### Calculated density, elastic constant C12, transverse speed of sound and minimum direct gap of crystals that contain zinc

For 8 crystals that contain zinc we have calculated the density, elastic constant C12, transverse speed of sound and minimum direct gap with r2SCAN, using GPAW 26.7.0, and the results are collected in the following table.

| crystal | density (g/cm³) | C12 (GPa) | transverse speed of sound (km/s) | minimum direct gap (eV) |
|---|---|---|---|---|
| MgZnSe2 (P-6m2) | 4.37 | 65.6 | 2.11 | 0.529 |
| ZnSiP2 (I-42d) | 3.41 | 63.2 | 4.20 | 1.563 |
| Zn4SeS3 (P-43m) | 4.50 | 62.2 | 2.79 | 2.439 |
| ZnAg2SiS4 (I-4) | 4.36 | 60.6 | 2.16 | 2.242 |
| ZnHgSe2 (P3m1) | 6.78 | 42.3 | 1.68 | 0.309 |
| ZnCd2Se3 (P3m1) | 5.48 | 40.5 | 1.83 | 1.107 |
| HgZnTe2 (P6_3mc) | 6.80 | 32.9 | 1.64 | 0.476 |
| CsZn4AsP2 (P4/mmm) | 5.00 | 15.1 | 2.30 | 0.461 |

The highest elastic constant C12 in the table belongs to MgZnSe2 (65.6 GPa), the lowest to CsZn4AsP2 (15.1 GPa). A higher density mostly goes together with a lower elastic constant C12 in this table, although some crystals depart from this. Exceptions exist, and ZnHgSe2 and CsZn4AsP2 provide one. Although ZnHgSe2 has the higher density of the two, 6.78 g/cm³ against 5.00 g/cm³, its elastic constant C12 of 42.3 GPa is higher than that of CsZn4AsP2, 15.1 GPa.